Computed densities of states near the Fermi level of crystals that contain arsenic

Below are the densities of states near the Fermi level of 14 crystals that contain arsenic. These were computed, not measured. We used HSE06 as run in the unnamed plane-wave code. A prior relaxation with PBEsol supplied the crystal structures. No calculation was needed for the mean atomic mass. The formula fixed it.

| crystal | DOS within 0.2 eV of the Fermi level (states/eV per atom) | mean atomic mass (u) |
|---|---|---|
| Hf2AsP (P6_3/mmc) | 0.19 | 116 |
| La5As4P (Immm) | 0.04 | 103 |
| SrNiWAs2 (I-4m2) | 0.56 | 96 |
| SrTaNiAs2 (I-4m2) | 0.53 | 95 |
| Ru3As (Pm-3n) | 0.93 | 95 |
| SrPdAs (P6_3/mmc) | 0.37 | 90 |
| ZrAs (wurtzite) | 1.51 | 83 |
| ZrAs (P6_3/mmc) | 0.24 | 83 |
| ZrAs (R3m) | 0.17 | 83 |
| ZrAs (NiAs type) | 0.47 | 83 |
| BaCu4As2 (R-3m) | 0.13 | 77 |
| Co3As (Pm-3n) | 0.23 | 63 |
| Fe3As (Pm-3n) | 0.25 | 61 |
| Mn3As (Pm-3n) | 0.52 | 60 |

In these crystals, the mean atomic mass did not follow the density of states near the Fermi level in any clear way. The density of states near the Fermi level was highest for ZrAs (wurtzite) (1.51 states/eV per atom) and lowest for La5As4P (0.04 states/eV per atom). A similar density of states near the Fermi level did not mean a similar mean atomic mass. SrTaNiAs2 and Mn3As had density of states near the Fermi level values of 0.53 states/eV per atom and 0.52 states/eV per atom, but mean atomic mass values of 95 u and 60 u.